## Band gaps of selected crystals of space group P3m1 that contain sulfur

Below are 8 crystals of space group P3m1 that contain sulfur with their band gaps. The values come from vdW-DF2 calculations in SIESTA 5.4.2. The crystal structures had previously been relaxed with r2SCAN+D3(BJ). The mean atomic mass column is obtained from the formula, not from the calculations.

```json
[
  {"crystal": "GeSnSeS3", "mean atomic mass (u)": 61.1, "band gap (eV)": 0.00},
  {"crystal": "ZrHf4Se8S2", "mean atomic mass (u)": 100.1, "band gap (eV)": 0.44},
  {"crystal": "HfSnSeS3", "mean atomic mass (u)": 78.7, "band gap (eV)": 0.76},
  {"crystal": "Hf4PtSe8S2", "mean atomic mass (u)": 107.0, "band gap (eV)": 0.50},
  {"crystal": "ZrSnSeS3", "mean atomic mass (u)": 64.2, "band gap (eV)": 0.75},
  {"crystal": "Pt5TeSe8S", "mean atomic mass (u)": 117.8, "band gap (eV)": 0.00},
  {"crystal": "TiSnSeS3", "mean atomic mass (u)": 57.0, "band gap (eV)": 0.15},
  {"crystal": "Mo2TeS3", "mean atomic mass (u)": 69.3, "band gap (eV)": 0.17}
]
```

Along TiSnSeS3 0.15 eV, ZrSnSeS3 0.75 eV, HfSnSeS3 0.76 eV, where one element moves down its group, the band gap rises throughout. The mean atomic mass does not follow the band gap in any evident way in these data.